Below you will find defect formation energy and maximum shift of a host atom of 11 phosphorus interstitials. The numbers come from PET-OMAD-S calculations run in UPET.

| crystal | crystal structure | defect | defect formation energy (eV) | max. shift of a host atom (Å) |
|---|---|---|---|---|
| TaNbP2 | Imm2 | P interstitial, cell of 33 atoms | 3.030 | 0.3 |
| MoP | NiAs type | P interstitial, +1% biaxial strain in the (0001) plane, cell of 37 atoms | 2.603 | 0.9 |
| CuP2 | P2_1/c | P interstitial, cell of 25 atoms | 2.600 | 1.3 |
| Al2In3AsP4 | Cm | P interstitial, cell of 31 atoms | 2.535 | 0.9 |
| Al3P2N | C222 | P interstitial, cell of 25 atoms | 2.445 | 2.2 |
| Ta2O5 | Cmmm | P interstitial, cell of 29 atoms | 2.311 | 0.9 |
| CaCuP | P6_3/mmc | P interstitial, cell of 25 atoms | 1.631 | 1.0 |
| InPd5P | P4/mmm | P interstitial, cell of 29 atoms | 1.540 | 0.1 |
| GaAlP2 | P4/mmm | P interstitial, cell of 33 atoms | 1.175 | 0.5 |
| ScAlAsP | Pmn2_1 | P interstitial, cell of 33 atoms | 0.824 | 0.6 |
| InBP2 | R3m | P interstitial, cell of 29 atoms | -0.141 | 1.8 |

Knowing the maximum shift of a host atom of a crystal here tells you little about its defect formation energy.